Below are 15 films that contain aluminium with their work function and density of states near the Fermi level. All values come from PBEsol calculations run in SIESTA. Structures come from an earlier relaxation with r2SCAN.

```
crystal            crystal structure    film  work function (eV)  DOS within 0.2 eV of the Fermi level (states/eV per atom)
AlCu3Pt4(100)                 I4/mmm   5.9 Å                5.01                                                      0.442
Al4Ni5Cu(110)                 P4/mmm   4.1 Å                4.63                                                      0.626
Al6Ni2CuPt(11-20)               P3m1   8.2 Å                4.60                                                      0.390
Al2CoNi(100)                    P2_1  13.7 Å                4.42                                                      0.651
TiAlCoRu(110)                  F-43m   6.3 Å                4.33                                                      0.779
Al2Cu(111)              antifluorite   6.6 Å                4.14                                                      0.539
Al4CuRu(100)                    I422  11.9 Å                4.10                                                      0.469
ZrAl3(100)                    I4/mmm  10.0 Å                4.00                                                      0.414
Ti4Al3(0001)                  P6_3/m   4.5 Å                4.00                                                      1.651
TiAlNi2(110)                 Heusler   8.2 Å                3.99                                                      0.700
Al3Cu(111)                Cu3Au type   9.0 Å                3.91                                                      0.378
Al6CuRu2(100)                   C2/m  12.5 Å                3.76                                                      0.369
TiAlN2(11-20)                   R-3m   8.7 Å                3.70                                                      0.437
HfAl2(10-10)                P6_3/mmc  13.5 Å                3.64                                                      0.438
ZrAlNi(10-10)                  P-62m   5.9 Å                3.20                                                      0.888
```

The density of states near the Fermi level and the work function show no clear relation in this table. AlCu3Pt4(100) and TiAlN2(11-20) are almost equal in density of states near the Fermi level, 0.442 states/eV per atom and 0.437 states/eV per atom, while the work function is 5.01 eV for AlCu3Pt4(100) and 3.70 eV for TiAlN2(11-20). Crystals that contain copper (7 of them) average 4.31 eV in work function, compared with 3.91 eV for the remaining entries.